### Sheets that contain selenium, minimum direct gap and mean nearest-neighbour distance

Data: minimum direct gap and mean nearest-neighbour distance of 7 sheets that contain selenium, each value calculated in VASP with optB88-vdW.

\begin{tabular}{lrrr}
\hline
crystal & form & minimum direct gap (eV) & mean nearest-neighbour distance (Å) \\
\hline
SiSeS & 2 layers & 1.17 & 2.398 \\
HfSeS & 3 layers & 1.54 & 2.596 \\
WTeSe & turned 180°, Te over Se & 0.73 & 2.628 \\
SnSe2 & 2 layers & 0.85 & 2.753 \\
Sc2Te2Se & single layer & 1.11 & 2.795 \\
Sb2Te2Se & single layer & 1.01 & 2.984 \\
Bi2Te2Se & single layer & 1.22 & 3.046 \\
\hline
\end{tabular}

No clear connection between the minimum direct gap and the mean nearest-neighbour distance can be seen here. In the table, Bi2Te2Se has the largest mean nearest-neighbour distance, at 3.046 Å, and SiSeS has the smallest mean nearest-neighbour distance, at 2.398 Å.